The following table gives lattice parameter c and volume per atom for 6 crystals of space group P2/m that contain rhenium. These are calculated values, obtained with MACE at the MACE-MPA-0 level.

<table>
<tr><th>crystal</th><th>c (Å)</th><th>volume per atom (Å³)</th></tr>
<tr><td>Nb2VRe</td><td>5.193</td><td>16.13</td></tr>
<tr><td>TiNb2Re</td><td>5.235</td><td>16.79</td></tr>
<tr><td>TiTaNb2Re4</td><td>5.288</td><td>16.00</td></tr>
<tr><td>TaNb2Re</td><td>5.306</td><td>17.20</td></tr>
<tr><td>ZrNb2Re</td><td>5.370</td><td>18.09</td></tr>
<tr><td>ReWMoO9</td><td>7.463</td><td>15.48</td></tr>
</table>

For this set of crystals, knowing the lattice parameter c gives little guide to the volume per atom. At the top of the range for lattice parameter c is ReWMoO9, with 7.463 Å. At the bottom is Nb2VRe, with 5.193 Å.